The table holds calculated minimum direct gap, electron affinity and ionisation energy for 16 films that contain gallium. All runs used PBE+D3(BJ) in CP2K 2026.2. I used structures that had already been relaxed with PBE.

| crystal | crystal structure | film | minimum direct gap (eV) | electron affinity (eV) | ionisation energy (eV) |
|---|---|---|---|---|---|
| Ga2O3(100) | C2/m | 18.2 Å | 1.949 | 5.2 | 7.149 |
| AlGaO3(11-20) | R-3 | 9.9 Å | 2.142 | 5.0 | 7.167 |
| Al4GaAs5(11-20) | R3m | 6.1 Å | 0.401 | 5.0 | 5.358 |
| GaInAsN(11-20) | R3m | 5.6 Å | 0.513 | 4.5 | 4.694 |
| Ga3AlAs4(010) | Cm | 6.1 Å | 0.912 | 4.5 | 5.369 |
| Ga3SbAs2(11-20) | P3m1 | 6.3 Å | 0.549 | 4.5 | 4.764 |
| GaInSb2(11-20) | R3m | 6.8 Å | 0.464 | 4.4 | 4.628 |
| Ga2AsN(11-20) | P3m1 | 7.3 Å | 0.597 | 4.4 | 4.980 |
| Al4GaP5(11-20) | R3m | 7.8 Å | 1.600 | 4.4 | 5.767 |
| Al2Ga3As3P2(11-20) | R3m | 8.0 Å | 1.545 | 4.1 | 5.239 |
| GaAs(110) | zinc blende | 16.3 Å | 0.689 | 4.1 | 4.747 |
| Ga4CdAs4Se(11-20) | R3m | 8.2 Å | 1.146 | 4.0 | 5.115 |
| Al3Ga2SbAs4(11-20) | R3m | 8.3 Å | 1.382 | 4.0 | 4.959 |
| GaIn2AsP2(010) | Imm2 | 4.2 Å | 1.174 | 3.9 | 5.059 |
| Al3Ga2Sb5(010) | Cm | 4.4 Å | 1.425 | 3.8 | 5.105 |
| Al2GaAsN2(100) | P2_1 | 15.5 Å | 1.871 | 3.7 | 5.379 |

Of all entries, AlGaO3(11-20) shows the highest ionisation energy, 7.167 eV. At the other end is GaInSb2(11-20), with 4.628 eV. As a rule, the ionisation energy is higher where the minimum direct gap is larger, with some exceptions. I note an exception in Al3Ga2SbAs4(11-20) and Al4GaAs5(11-20). The minimum direct gap is 1.382 eV for Al3Ga2SbAs4(11-20) and 0.401 eV for Al4GaAs5(11-20), and the ionisation energy is 4.959 eV and 5.358 eV, so the ionisation energy of Al3Ga2SbAs4(11-20) is lower. The tendency also fails for Al3Ga2Sb5(010) and Ga3AlAs4(010). I get 1.425 eV and 0.912 eV for the minimum direct gap, so Al3Ga2Sb5(010) has the larger minimum direct gap, but I get 5.105 eV and 5.369 eV for the ionisation energy, so its ionisation energy is lower.